## Formation energy, minimum direct gap and effective electron mass of crystals that contain fluorine

Listed here are 18 crystals that contain fluorine together with their formation energy, minimum direct gap and effective electron mass. The values come from LDA calculations run in VASP 6.6.1. The mean atomic mass is not a result of the calculations. It follows directly from the formula.

| crystal | structure | mean atomic mass (u) | formation energy (eV/atom) | minimum direct gap (eV) | electron mass (mₑ) |
|---|---|---|---|---|---|
| KHF2 | I4/mcm | 19.53 | −2.528 | 7.3 | 0.55 |
| MgZnF4 | Cmmm | 27.61 | −3.163 | 4.9 | 0.50 |
| CaClF | P4/nmm | 31.51 | −3.483 | 5.3 | 0.59 |
| RbZnCO3F | P-6m2 | 32.84 | −1.893 | 1.1 | 0.38 |
| KCdCO3F | P-6m2 | 32.93 | −1.980 | 2.0 | 0.41 |
| Sr2CaF6 | P-3m1 | 36.59 | −4.206 | 7.0 | 0.52 |
| YInF6 | P4/mmm | 39.71 | −3.474 | 5.1 | 0.56 |
| NaBrF | I4/mmm | 40.63 | −1.947 | 0.9 | 0.58 |
| BaCaCl2F2 | P4mm | 47.72 | −3.469 | 4.8 | 0.56 |
| NaTlF4 | R-3m | 50.56 | −2.370 | 3.1 | 0.55 |
| Ba2GaInO4F2 | I4/mmm | 56.12 | −2.814 | 1.4 | 0.27 |
| AgBiF4 | R-3m | 65.47 | −2.054 | 2.2 | 0.80 |
| HfNF | half-Heusler | 70.50 | −2.750 | 4.2 | 0.98 |
| CsTlF3 | Fm-3m | 78.86 | −2.413 | 2.2 | 0.51 |
| Cs2In2Br3F3 | R3m | 79.22 | −2.059 | 2.8 | 0.60 |
| Cs2TlBiF6 | Fm-3m | 79.32 | −2.585 | 2.3 | 0.42 |
| Cs2Tl2Br3F3 | R3m | 97.13 | −1.879 | 2.0 | 0.49 |
| BaAuTeF | P4/nmm | 120.22 | −1.998 | 0.6 | 0.35 |

On the whole, the minimum direct gap and the formation energy move in opposite directions: a larger minimum direct gap mostly goes with a lower formation energy. Compare Cs2In2Br3F3 with Ba2GaInO4F2: the minimum direct gap is 2.8 eV for Cs2In2Br3F3 and 1.4 eV for Ba2GaInO4F2, so Cs2In2Br3F3 has the larger minimum direct gap. Its formation energy, however, is higher, −2.059 eV/atom against −2.814 eV/atom.